We calculate the band gaps of 10 crystals of space group R-3 with HSE06 in the unnamed plane-wave code, and the table below gives the results. We relax the crystal structures with PBEsol before these calculations. We add the mean atomic mass from the formula. It is not a result of the calculations.

```
crystal    mean atomic mass (u)  band gap (eV)
YCu3Te3                      95           1.21
YCu3S3                       54           2.18
CdSnO3                       56           2.73
La2MnCdO6                    54           3.53
TiNiO3                       31           3.71
MgSnO3                       38           4.43
C                            12           4.59
MgGeO3                       29           5.82
Al2O3                        20           7.76
MgSiO3                       20           8.02
```

As a tendency, the table pairs a higher mean atomic mass with a smaller band gap. Al2O3 and C go against this tendency: Al2O3 has the higher mean atomic mass (20 u against 12 u), yet its band gap is larger, 7.76 eV against 4.59 eV. The 7 crystals that contain oxygen have a mean band gap of 5.14 eV, the others one of 2.66 eV.